This table holds calculated work function and density of states near the Fermi level for 6 films with (11-20) faces that contain platinum. The method is r2SCAN, and the program is VASP 6.6.1. All structures were first relaxed with PBEsol. The calculations here then started from them.

\begin{tabular}{lrrrr}
\hline
crystal & crystal structure & film & work function (eV) & DOS within 0.2 eV of the Fermi level (states/eV per atom) \\
\hline
MnAlPt(11-20) & P6\_3/mmc & 4.3 Å & 4.69 & 0.7 \\
CoCuPt(11-20) & P3m1 & 4.0 Å & 4.71 & 0.8 \\
Ba2PdPtAs2(11-20) & – & 9 Å, Pt at the surface & 3.38 & 0.8 \\
Au5Pd3Pt2(11-20) & – & 7 Å, Pt at the surface & 5.02 & 0.8 \\
NiPt(11-20) & WC type & 5.4 Å & 4.94 & 0.9 \\
Au3Pd2Pt(11-20) & – & 8 Å, Pt at the surface & 5.25 & 1.0 \\
\hline
\end{tabular}

Crystals with a larger work function mostly have a higher density of states near the Fermi level too. Compare MnAlPt(11-20) and Ba2PdPtAs2(11-20). The work function of MnAlPt(11-20) is larger, 4.69 eV against 3.38 eV, but its density of states near the Fermi level is lower: 0.7 states/eV per atom against 0.8 states/eV per atom. The work function ranges from 3.38 eV for Ba2PdPtAs2(11-20) up to 5.25 eV for Au3Pd2Pt(11-20).